The calculated minimum optical phonon frequency, transverse speed of sound, Poisson's ratio and formation energy of a set of crystals that contain zirconium

For each of 12 crystals that contain zirconium, the table gives the minimum optical phonon frequency, transverse speed of sound, Poisson's ratio and formation energy, computed with MACE-MPA-0 using the MACE code.

| crystal | structure | min. optical phonon at Γ (cm⁻¹) | transverse speed of sound (km/s) | Poisson's ratio | formation energy (eV/atom) |
|---|---|---|---|---|---|
| ZrSi4Ge4C | Imm2 | 33.0 | 2.330 | 0.3641 | 0.1006 |
| ZrNi3 | Cu3Au type | 143.7 | 3.259 | 0.2865 | −0.4134 |
| ZrTaSi | Ima2 | 69.4 | 3.057 | 0.2700 | −0.6280 |
| ZrNbSiN | R3m | 104.1 | 2.702 | 0.3334 | −0.8460 |
| ZrHfMoN3 | Imm2 | 71.2 | 3.016 | 0.3403 | −1.1103 |
| Zr3Ti3WN7 | Cm | 26.1 | 3.607 | 0.3193 | −1.4833 |
| Zr2HfCN2 | I4mm | 120.9 | 4.265 | 0.2392 | −1.5473 |
| Zr5CN4 | C2/m | 129.0 | 4.618 | 0.2492 | −1.6138 |
| YZrN2 | R-3m | 130.8 | 4.553 | 0.2235 | −1.7725 |
| Zr5C2O3 | R-3m | 64.8 | 3.525 | 0.3306 | −1.8700 |
| NaLuZr2O6 | Fm-3m | −329.1 | 3.484 | 0.3206 | −2.9135 |
| Zr8O13 | R-3 | 77.0 | 2.385 | 0.4092 | −3.1252 |

- On the whole, crystals with a higher Poisson's ratio have a lower transverse speed of sound, though the rule is not strict.
- The trend is not without exceptions. The Poisson's ratio of Zr5C2O3 is higher than that of ZrTaSi, 0.3306 compared with 0.2700, but the transverse speed of sound of Zr5C2O3 is higher: 3.525 km/s against 3.057 km/s.
- No crystal in the table has a Poisson's ratio above that of Zr8O13, which comes to 0.4092, and none falls below that of YZrN2, at 0.2235.

Some of the phonon frequencies in the table are listed as negative. These are imaginary frequencies, and they show that the structure is not stable as it stands.